## Distance to the site's neighbours and change in volume per atom of point defects in crystals that contain oxygen

This entry collects the distance to the site's neighbours and change in volume per atom of 9 point defects in crystals that contain oxygen. All values come from PET-MAD-S 1.6 calculations run in UPET 0.3.1.

```json
[
  {"crystal": "ReW3O12", "crystal structure": "P4/mmm", "defect": "H-doped, cell of 32 atoms", "mean distance to neighbours (Å)": 1.923, "change in volume (%)": -0.39},
  {"crystal": "Ga4SnO8", "crystal structure": "C2/m", "defect": "Al-doped, cell of 26 atoms", "mean distance to neighbours (Å)": 1.777, "change in volume (%)": -0.94},
  {"crystal": "BaBiO3", "crystal structure": "C2/m", "defect": "25% As", "mean distance to neighbours (Å)": 1.875, "change in volume (%)": -6.32},
  {"crystal": "MgZnO2", "crystal structure": "P3m1", "defect": "In-doped, cell of 32 atoms", "mean distance to neighbours (Å)": 2.076, "change in volume (%)": 1.91},
  {"crystal": "CuO", "crystal structure": "P4_2/mmc", "defect": "6.25% N", "mean distance to neighbours (Å)": 1.890, "change in volume (%)": -0.34},
  {"crystal": "BaRuO3", "crystal structure": "R-3m", "defect": "Bi-doped, cell of 30 atoms", "mean distance to neighbours (Å)": 2.277, "change in volume (%)": 6.51},
  {"crystal": "AlBiO3", "crystal structure": "R3c", "defect": "7.14% Sb", "mean distance to neighbours (Å)": 2.364, "change in volume (%)": 0.28},
  {"crystal": "SiGeO4", "crystal structure": "Cmmm", "defect": "Ga-doped, cell of 24 atoms", "mean distance to neighbours (Å)": 1.932, "change in volume (%)": 1.63},
  {"crystal": "LiNb3O8", "crystal structure": "Cmcm", "defect": "Zn-doped, cell of 48 atoms", "mean distance to neighbours (Å)": 1.861, "change in volume (%)": 0.18}
]
```

Of the crystals in the table, Bi-doped BaRuO3 has the largest change in volume per atom, at 6.51 %, and BaBiO3 with 25% As has the smallest, at -6.32 %. The distance to the site's neighbours and the change in volume per atom move largely in step, and a larger change in volume per atom is found mostly among the crystals whose distance to the site's neighbours is larger.

Among the crystals that break the pattern are H-doped ReW3O12 and Zn-doped LiNb3O8, where a larger distance to the site's neighbours for H-doped ReW3O12 (1.923 Å against 1.861 Å) goes with a smaller change in volume per atom (-0.39 % against 0.18 %). The same pattern is broken again by AlBiO3 with 7.14% Sb and In-doped MgZnO2. Here AlBiO3 with 7.14% Sb shows the larger distance to the site's neighbours (2.364 Å, while In-doped MgZnO2 has 2.076 Å), and still the change in volume per atom of AlBiO3 with 7.14% Sb, 0.28 %, is smaller than the 1.91 % of In-doped MgZnO2. The crystals BaBiO3 with 25% As and CuO with 6.25% N have nearly the same distance to the site's neighbours, 1.875 Å and 1.890 Å, but their change in volume per atom differs clearly, at -6.32 % and -0.34 %.